## Calculated work function and surface energy of films with (10-10) faces

The table below gives the work function and surface energy for 10 films with (10-10) faces. All values were obtained from PBE calculations carried out in Quantum ESPRESSO 7.5.

| crystal | crystal structure | film | work function (eV) | surface energy (J/m²) |
|---|---|---|---|---|
| InCd3(10-10) | R-3m | 3.9 Å | 3.833 | 0.42 |
| CuRhO2(10-10) | R-3m | 3.6 Å | 5.411 | 0.98 |
| TiAl3Ni2(10-10) | P-3m1 | 9.7 Å | 4.089 | 1.36 |
| TaCu(10-10) | R-3m | 5.7 Å | 4.423 | 1.87 |
| TiO(10-10) | P-62m | 7.3 Å | 3.508 | 1.91 |
| HfNi2Sb(10-10) | P6_3/mmc | 11.0 Å | 3.807 | 1.98 |
| Ti(10-10) | hcp | 7.6 Å | 3.819 | 2.02 |
| Co(10-10) | P6_3/mmc | 8.6 Å | 4.807 | 2.29 |
| Hf2NbN3(10-10) | P-3m1 | 8.3 Å | 3.989 | 2.38 |
| Ta2N(10-10) | CdI2 type | 5.4 Å | 4.072 | 3.03 |

Among the crystals considered, CuRhO2(10-10) has the largest work function (5.411 eV), whereas TiO(10-10) has the smallest work function (3.508 eV). No systematic correlation between the work function and the surface energy is apparent in these data. A comparison of InCd3(10-10) and HfNi2Sb(10-10) reveals a clear difference in surface energy (0.42 J/m² and 1.98 J/m²) despite nearly equal values of the work function (3.833 eV and 3.807 eV). For the 3 crystals that contain titanium, we obtain a mean work function of 3.805 eV, while the rest average 4.335 eV.